Listed are 10 zirconium-doped crystals together with their change in volume per atom, density of states near the Fermi level and distance to the site's neighbours. The values were calculated in VASP with PBEsol.

| crystal | crystal structure | defect | change in volume (%) | DOS within 0.4 eV of the Fermi level (states/eV per atom) | mean distance to neighbours (Å) |
|---|---|---|---|---|---|
| Y | hcp | Zr-doped, cell of 36 atoms | -0.995 | 1.63 | 3.4574 |
| ScAl | CsCl type | Zr-doped, cell of 32 atoms | -0.004 | 0.51 | 2.9075 |
| ScNi2 | cubic Laves | Zr-doped, cell of 24 atoms | 0.215 | 0.79 | 2.8585 |
| ScTaB4 | Pmmm | Zr-doped, cell of 24 atoms | 0.731 | 0.14 | 2.4722 |
| NbRh | P4/mmm | Zr-doped, cell of 32 atoms | 0.736 | 0.85 | 2.8398 |
| TaNbC2 | P-6m2 | Zr-doped, cell of 32 atoms | 0.886 | 0.37 | 2.2191 |
| Nb3Al | Pm-3n | Zr-doped, cell of 32 atoms | 0.891 | 1.26 | 3.0290 |
| TiNiSi2 | P4/mmm | Zr-doped, cell of 32 atoms | 1.887 | 0.50 | 2.6921 |
| V | bcc | Zr-doped, cell of 32 atoms | 1.914 | 1.58 | 2.6808 |
| TiTaC2 | R-3m | Zr-doped, cell of 28 atoms | 1.958 | 0.29 | 2.2466 |

The density of states near the Fermi level and the distance to the site's neighbours tend to increase together: where the density of states near the Fermi level is higher, the distance to the site's neighbours is mostly larger too. Zr-doped V and Zr-doped ScAl illustrate that the relation is not strict: Zr-doped V has the higher density of states near the Fermi level of the two (1.58 states/eV per atom against 0.51 states/eV per atom), yet the smaller distance to the site's neighbours (2.6808 Å against 2.9075 Å). For the subset of 3 crystals that contain tantalum, the average density of states near the Fermi level amounts to 0.27 states/eV per atom, whereas the other crystals give an average of 1.02 states/eV per atom. Of all entries, the density of states near the Fermi level is highest for Zr-doped Y and lowest for Zr-doped ScTaB4, the values being 1.63 states/eV per atom and 0.14 states/eV per atom respectively.